The table below lists the minimum direct gap, electron affinity and ionisation energy of 9 films that contain magnesium. I calculate all values with PBEsol+D3(BJ) in GPAW. I relaxed the crystal structures beforehand with r2SCAN, a different method from the one behind these values.

| crystal | crystal structure | film | minimum direct gap (eV) | electron affinity (eV) | ionisation energy (eV) |
|---|---|---|---|---|---|
| MgHg2S3(11-20) | P3m1 | 8.2 Å | 1.3 | 4.60 | 5.944 |
| MgZnO2(001) | I4_1/amd | 10.6 Å | 2.8 | 3.10 | 4.509 |
| NaMgF3(001) | Pnma | 5.3 Å | 5.7 | 2.03 | 7.756 |
| Mg2Zn4Te3S3(010) | Cm | 12.4 Å | 1.7 | 3.79 | 5.511 |
| MgBeSe2(11-20) | P3m1 | 9.7 Å | 2.9 | 2.96 | 5.827 |
| Mg2Ge(111) | antifluorite | 3.7 Å | 0.7 | 2.88 | 3.596 |
| MgZnSe2(10-10) | R-3m | 6.6 Å | 0.6 | 4.75 | 4.918 |
| MgHg2Te2S(11-20) | P3m1 | 4.5 Å | 1.8 | 3.67 | 5.492 |
| MgTe(110) | rock salt | 12.5 Å | 0.7 | 4.21 | 4.799 |

On the whole, the electron affinity falls as the minimum direct gap rises: where the minimum direct gap is larger, the electron affinity tends to be smaller. Against this tendency, MgHg2Te2S(11-20) has a larger minimum direct gap than Mg2Ge(111) (1.8 eV against 0.7 eV) and yet a larger electron affinity (3.67 eV against 2.88 eV). Of all the crystals here, MgZnSe2(10-10) comes out with the largest electron affinity (4.75 eV), while NaMgF3(001) has the smallest (2.03 eV).